### Calculated minimum optical phonon frequency, maximum zone-centre phonon frequency without LO shift and lattice parameter c, crystals of space group R-3c

The minimum optical phonon frequency, maximum zone-centre phonon frequency without LO shift and lattice parameter c given here for 6 crystals of space group R-3c came from PBEsol calculations run in CP2K.

| crystal | min. optical phonon at Γ (cm⁻¹) | max. phonon at Γ, no LO shift (cm⁻¹) | c (Å) |
|---|---|---|---|
| LuGaO3 | −147 | 704 | 12.79 |
| LiBiSe3 | −83 | 403 | 14.15 |
| LiBiS3 | −108 | 432 | 14.19 |
| Al2S3 | 161 | 412 | 16.35 |
| Ga2S3 | 55 | 363 | 16.63 |
| In2S3 | 58 | 335 | 17.62 |

Where the lattice parameter c was larger, the maximum zone-centre phonon frequency without LO shift was mostly lower. LiBiS3 and LiBiSe3 did not fit this. The lattice parameter c of LiBiS3 was larger (14.19 Å against 14.15 Å), but its maximum zone-centre phonon frequency without LO shift, 432 cm⁻¹, was higher than the 403 cm⁻¹ of LiBiSe3. For the series Al2S3 16.35 Å, Ga2S3 16.63 Å, In2S3 17.62 Å, where one element was replaced by the next heavier one in its group each time, the lattice parameter c rose throughout. Imaginary phonon frequencies were listed in the table as negative numbers. Where one appeared, the structure was not stable in the form given.